# Computed density, minimum direct gap and volume per atom of selected crystals of space group R-3m that contain oxygen

I calculated the density, minimum direct gap and volume per atom for 7 crystals of space group R-3m that contain oxygen with PBE+D3(BJ), using VASP, and list the results below. Unlike the other columns, the mean atomic mass is fixed by the formula.

```
crystal    density (g/cm³)  minimum direct gap (eV)  volume per atom (Å³)  mean atomic mass (u)
Mg3ZnO4               4.45                     3.35                   9.4                 25.29
MgZnO2                5.25                     2.91                   9.6                 30.42
InAgO2                7.06                     0.98                  15.0                 63.67
Ta2Mo2O11             5.15                     2.64                  15.7                 48.65
Bi2SO2                8.26                     1.72                  19.4                 96.40
Bi2SeO2               8.69                     1.56                  20.2                105.79
Tl2O                 10.20                     0.45                  23.1                141.59
```

Of all entries, Tl2O shows the largest volume per atom (23.1 Å³) and Mg3ZnO4 the smallest (9.4 Å³). On the whole, the mean atomic mass rises with the volume per atom, though not for every pair. Ta2Mo2O11 and InAgO2 go against this: Ta2Mo2O11 has the larger volume per atom of the two (15.7 Å³ against 15.0 Å³), yet its mean atomic mass is lower (48.65 u against 63.67 u).